## Results for crystals with the cubic Laves structure: mean nearest-neighbour distance, maximum zone-centre phonon frequency without LO shift and minimum optical phonon frequency

We calculate the mean nearest-neighbour distance, maximum zone-centre phonon frequency without LO shift and minimum optical phonon frequency of 16 crystals with the cubic Laves structure with MACE-MPA-0, using MACE, and collect the values in the table below.

```
crystal  mean nearest-neighbour distance (Å)  max. phonon at Γ, no LO shift (cm⁻¹)  min. optical phonon at Γ (cm⁻¹)
KSb2                                    3.44                                 109.5                           -55.07
LuMg2                                   3.16                                 304.1                            49.21
KAs2                                    3.12                                 135.8                          -110.96
NaAu2                                   2.98                                 175.0                            48.37
ZrTa2                                   2.94                                 108.3                            52.62
HfTa2                                   2.93                                 128.9                            61.76
CaPd2                                   2.90                                 220.5                            66.76
CaPt2                                   2.88                                 201.9                            72.18
ZrW2                                    2.87                                 188.3                            95.35
MgAl2                                   2.87                                 302.2                           113.02
HfW2                                    2.85                                 216.3                           104.57
CaRh2                                   2.84                                 238.6                            84.88
MgZn2                                   2.75                                 231.2                            60.23
TaV2                                    2.67                                 241.1                           130.95
TaZn2                                   2.65                                 305.7                           102.39
V2W                                     2.62                                 229.9                           117.69
```

The largest mean nearest-neighbour distance belongs to KSb2 (3.44 Å), the smallest to V2W (2.62 Å). In general, the minimum optical phonon frequency falls as the mean nearest-neighbour distance rises, although not in every case. The tendency does not hold between ZrW2 and MgZn2: the mean nearest-neighbour distance is 2.87 Å for ZrW2 and 2.75 Å for MgZn2, but the minimum optical phonon frequency is 95.35 cm⁻¹ for ZrW2 and 60.23 cm⁻¹ for MgZn2, so ZrW2 has the higher minimum optical phonon frequency. A further exception is MgAl2. Compared with CaRh2, it shows a larger mean nearest-neighbour distance (2.87 Å versus 2.84 Å) but a minimum optical phonon frequency that is higher (113.02 cm⁻¹ versus 84.88 cm⁻¹). Where the table shows a negative phonon frequency, the calculation has produced an imaginary frequency. This tells us that the structure is unstable in its present form.